# Computed Debye temperature, density and lattice parameter a for crystals of space group Cmmm that contain oxygen

Below are 8 crystals of space group Cmmm that contain oxygen. The Debye temperature, density and lattice parameter a in the table come from SevenNet-l3i5 calculations run in SevenNet 0.13.0. Unlike the other columns, the mean atomic mass comes from the formula, not from the calculations.

```
crystal     elastic Debye temperature (K)  mean atomic mass (u)  density (g/cm³)   a (Å)
TiSiO4                                893                 23.32             4.15  6.2880
ZrSiO4                                758                 30.55             4.76  6.4830
RuGeO4                                562                 39.62             6.34  6.4022
HfSiO4                                640                 45.10             7.24  6.4040
NaLiTa2O6                             553                 48.78             6.77  7.7396
Y3TaO7                                511                 50.88             6.11  7.4425
Zn2SeO                                262                 56.43             5.15  8.2589
Ba3HfSn2O9                            480                 64.79             7.30  5.9221
```

Of all entries, TiSiO4 has the highest Debye temperature (893 K), while the Debye temperature of Zn2SeO is lowest (262 K). The mean atomic mass and the Debye temperature tend to move in opposite directions in this table. HfSiO4 and RuGeO4 go against this: the mean atomic mass of HfSiO4 is higher (45.10 u against 39.62 u), yet its Debye temperature is higher (640 K against 562 K).